**Computed density and volume per atom for crystals of space group P-43m**

The table below gives the density and volume per atom for 11 crystals of space group P-43m, all of them calculated with MACE-MPA-0 in MACE.

```
crystal,density (g/cm³),volume per atom (Å³)
Ti4CoIr3Sb4,9.59,18.970
ZnHg3S4,6.56,25.175
MgCd3O4,5.64,15.655
Zr3TiO8,5.49,11.338
Ga3AlN4,5.31,11.422
MgCd3Se4,4.78,29.445
Ga4SbP3,4.48,22.880
Al3BSb4,4.44,27.038
Rb4HfSe4,4.11,37.518
MgCd3S4,3.99,25.485
GaAl3N4,3.93,10.911
```

- In this set, the density is highest for Ti4CoIr3Sb4 and lowest for GaAl3N4, at 9.59 g/cm³ and 3.93 g/cm³ respectively.
- The volume per atom and the density show no consistent relation across these crystals.
- The density equals the mean atomic mass divided by the volume per atom. With the mass in u and the volume in Å³, multiplying this ratio by 1.6605 gives the density in g/cm³.